Comparison of point defects in crystals that contain gallium by maximum shift of a host atom and outward shift of the neighbours

We calculated the maximum shift of a host atom and outward shift of the neighbours for 11 point defects in crystals that contain gallium using MACE-MPA-0+D3(BJ) in MACE 0.3.16, and the results are gathered in the table.

```
crystal     crystal structure                                                                       defect  max. shift of a host atom (Å)  mean outward shift of neighbours (Å)
GaSe                    P-6m2                                   Ga vacancy (site 2 of 2), cell of 31 atoms                          1.174                                 -0.56
Ga4In3As7                 R3m                                   As vacancy (site 1 of 7), cell of 41 atoms                          0.574                                 -0.53
GaAs                 wurtzite                                                 Ga vacancy, cell of 35 atoms                          0.273                                 -0.26
GaAlP2                 Pmn2_1  P-on-Ga antisite, +1.5% biaxial strain in the (001) plane, cell of 32 atoms                          0.109                                 -0.10
Al5GaN6                  P31m                                    N vacancy (site 1 of 3), cell of 35 atoms                          0.243                                 -0.09
Ga2SeS                  P-6m2                                           S-on-Se antisite, cell of 32 atoms                          0.038                                 -0.03
AlGa2As3                 P3m1                                          As-on-Al antisite, cell of 24 atoms                          0.072                                  0.07
GaInO3                    R32                                          In-on-Ga antisite, cell of 40 atoms                          0.159                                  0.12
Y2GaInN4                 R-3m                                                 In vacancy, cell of 31 atoms                          0.130                                  0.12
Al2Ga3InN6                 Cm                                   Al vacancy (site 2 of 2), cell of 35 atoms                          0.295                                  0.20
Al3GaB2N6                P31m                                                  B vacancy, cell of 35 atoms                          0.364                                  0.31
```

At 1.174 Å, the Ga vacancy in GaSe tops the table in maximum shift of a host atom, while the S-on-Se antisite in Ga2SeS sits at the bottom with 0.038 Å. There is no clear trend linking the maximum shift of a host atom to the outward shift of the neighbours in this set.